# Band gaps of crystals of space group I-42d that contain tellurium

We start from a table of 6 crystals of space group I-42d that contain tellurium. The columns give the band gaps, which were obtained from GLLB-SC calculations run in GPAW 26.7.0. Before these calculations, the crystal structures had been relaxed with HSE06. The mean atomic mass needs no calculation of the electronic structure. The formula is enough to give it.

```
crystal  mean atomic mass (u)  band gap (eV)
AgInTe2                 119.5            0.7
InCuTe2                 108.4            0.7
GaAgTe2                 108.2            0.8
AlAgTe2                  97.5            2.3
GaCuTe2                  97.1            0.9
AlCuTe2                  86.4            2.4
```

In most rows, the band gap is smaller when the mean atomic mass is higher. This is a tendency rather than a strict rule. An exception appears with AlAgTe2 and GaCuTe2. Although AlAgTe2 has the higher mean atomic mass (97.5 u against 97.1 u), its band gap of 2.3 eV is larger than the 0.9 eV of GaCuTe2. Now follow one element down its group in the periodic table: AlCuTe2 2.4 eV, GaCuTe2 0.9 eV, InCuTe2 0.7 eV. The band gap falls at each step.